This page collects calculated maximum gap near the Fermi level and maximum atomic spin moment for 6 aluminium-doped crystals. The calculations used HSE06 in the unnamed code. Before these calculations, all structures had been relaxed with PBEsol.

```
crystal     crystal structure                      defect  max. gap near the Fermi level (eV)  max. spin moment of an atom (μB)
FeAg2SnS4                Fmm2  Al-doped, cell of 32 atoms                                 1.0                             3.813
Ca4GeN4                P2_1/c  Al-doped, cell of 36 atoms                                 1.7                             0.310
Si2Ge3SnN8                 Pm  Al-doped, cell of 28 atoms                                 2.6                             0.292
SiGeSn2O8                  P2  Al-doped, cell of 48 atoms                                 3.5                             0.218
HfSiO4                   P2_1  Al-doped, cell of 24 atoms                                 5.4                             0.246
SiO2                   C222_1  Al-doped, cell of 36 atoms                                 6.5                             0.235
```

The largest maximum gap near the Fermi level in the table belongs to Al-doped SiO2, at 6.5 eV. The smallest belongs to Al-doped FeAg2SnS4, at 1.0 eV. A larger maximum atomic spin moment mostly goes with a smaller maximum gap near the Fermi level here. Compare Al-doped HfSiO4 (maximum atomic spin moment 0.246 μB, maximum gap near the Fermi level 5.4 eV) with Al-doped SiGeSn2O8 (maximum atomic spin moment 0.218 μB, maximum gap near the Fermi level 3.5 eV). Here the crystal with the larger maximum atomic spin moment has the larger maximum gap near the Fermi level. Averaged over the 3 crystals that contain oxygen, the maximum gap near the Fermi level is 5.1 eV. For the rest it is 1.8 eV.